Calculated values of electron affinity, ionisation energy and minimum direct gap for 10 films that contain oxygen follow. Method: PBEsol+U. Program: VASP. Before these calculations, each structure was relaxed with PBEsol.

```
crystal        crystal structure                     film  electron affinity (eV)  ionisation energy (eV)  minimum direct gap (eV)
Li2TiO3(010)                Immm                    3.9 Å                    2.30                     6.0                      3.9
HfTiO4(010)               P2_1/m                    7.7 Å                    3.29                     7.4                      4.2
TiO2(001)                   Pnma                   18.0 Å                    3.53                     6.6                      3.1
MgZnO2(11-20)               R-3m                    9.0 Å                    3.62                     5.0                      1.4
CdGeSnO4(010)                  –  10 Å, Ge at the surface                    4.52                     6.0                      2.2
NiO(101)                P4_2/mmc                    9.7 Å                    4.87                     6.1                      1.6
MgCdSnO4(010)                  –  10 Å, Mg at the surface                    5.16                     6.5                      1.4
Cd2SnO4(010)                   –  10 Å, Cd at the surface                    5.26                     6.0                      0.7
ZnCdSnO4(010)                  –  10 Å, Zn at the surface                    5.68                     6.8                      1.1
NbCoO4(100)                 C2/m                    5.8 Å                    6.42                     8.2                      1.9
```

For HfTiO4(010) the minimum direct gap is 4.2 eV, the largest minimum direct gap listed. For Cd2SnO4(010) it is 0.7 eV, the smallest minimum direct gap listed. In most cases, the minimum direct gap is smaller where the electron affinity is larger. One case against the trend: for NbCoO4(100) the electron affinity is 6.42 eV and the minimum direct gap is 1.9 eV, for MgZnO2(11-20) the electron affinity is 3.62 eV and the minimum direct gap is 1.4 eV. The larger electron affinity here comes with the larger minimum direct gap.